## Band gaps of crystals of three elements

Below you will find 11 crystals of three elements, together with their band gaps. These numbers were calculated using PySCF 2.15.1 and B3LYP. These calculations start from crystal structures that had been relaxed with another method, namely PBE+D3(BJ). The mean atomic mass in the table is not a result of the calculations. It follows directly from the chemical formula.

| crystal | structure | band gap (eV) | mean atomic mass (u) |
|---|---|---|---|
| GePbAs2 | R3m | 0.53 | 107 |
| Cd2AsI | P3m1 | 0.86 | 107 |
| In2TeSe | R3m | 0.87 | 109 |
| Mo2TeS3 | P3m1 | 1.09 | 69 |
| MoTeSe | R3m | 1.47 | 101 |
| MoSeS | P-6m2 | 1.53 | 69 |
| CuBiCl4 | C2/m | 1.99 | 69 |
| InAuCl4 | C2/m | 2.19 | 76 |
| AlInS3 | Cm | 2.33 | 48 |
| AgBiCl4 | C2/m | 2.85 | 76 |
| AlAuCl4 | C2/m | 2.92 | 61 |

- The band gap ranges from 0.53 eV for GePbAs2 up to 2.92 eV for AlAuCl4.
- There is a tendency here: the larger the band gap, the lower the mean atomic mass. It does not hold for every pair.
- Compare InAuCl4 with Mo2TeS3. Although InAuCl4 has the larger band gap of the two (2.19 eV and 1.09 eV), its mean atomic mass of 76 u is higher than the 69 u of Mo2TeS3.
- The 4 crystals that contain chlorine have a mean band gap of 2.49 eV, while the rest have a mean of 1.24 eV.